## Screening of films with (110) faces that contain tin by band gap and ionisation energy

Using SIESTA with PBEsol, we computed the band gap and ionisation energy for a set of 9 films with (110) faces that contain tin, listed in the table that follows.

```
crystal,crystal structure,film,band gap (eV),ionisation energy (eV)
ZrPtSn2Te8(110),–,"11 Å, Zr at the surface",0.2,4.8
HfPtSn2Te8(110),–,"11 Å, Hf at the surface",0.3,4.9
TiPtSn2Te8(110),–,"11 Å, Ti at the surface",0.4,5.0
TiSnS4(110),–,"8 Å, S at the surface",0.5,5.9
GeSn(110),zinc blende,"6.5 Å, H-capped",1.1,4.6
Sn(110),diamond,"4.6 Å, H-capped",1.4,4.8
SiGe2Sn(110),I-42d,"4.1 Å, H-capped",2.0,4.9
SnC(110),zinc blende,"7.2 Å, H-capped",2.1,4.5
MoSnO4(110),I4_1md,4.7 Å,2.8,6.6
```

The largest band gap belongs to MoSnO4(110) and the smallest band gap to ZrPtSn2Te8(110), with 2.8 eV and 0.2 eV respectively. Across this set, knowing the ionisation energy of a crystal says little about its band gap. The 3 crystals that contain tellurium have a mean band gap of 0.3 eV, compared with 1.6 eV for the rest.